Crystals of space group P3m1 that contain sulfur: Grüneisen parameter, basal-plane thermal expansion coefficient at 300 K and refractive index

This table gives calculated Grüneisen parameter, basal-plane thermal expansion coefficient at 300 K and refractive index for 7 crystals of space group P3m1 that contain sulfur. All values come from PBEsol calculations that we run in VASP 6.6.1.

```
crystal  Grüneisen parameter at 300 K  basal-plane thermal expansion coefficient at 300 K (×10⁻⁶/K)  long-wavelength refractive index
ScCuS2                           1.55                                                           9.9                              3.32
Zn2SeS                           0.80                                                           7.4                              2.57
Zn2CdS3                          0.64                                                           6.2                              2.50
Zn2BeS3                          0.80                                                           6.9                              2.41
ZnBeS2                           0.82                                                           7.4                              2.39
MgCdSeS                          0.40                                                           5.1                              2.36
Mg2TeS                           0.44                                                           8.3                              2.25
```

At 3.32, the refractive index of ScCuS2 is the highest refractive index in the table. The lowest refractive index belongs to Mg2TeS, with 2.25. The Grüneisen parameter and the refractive index mostly rise together: a larger Grüneisen parameter usually comes with a higher refractive index. The trend breaks for ZnBeS2 and Zn2CdS3. Although the Grüneisen parameter of ZnBeS2 is larger (0.82, compared with 0.64 for Zn2CdS3), the refractive index of ZnBeS2 is lower (2.39, compared with 2.50).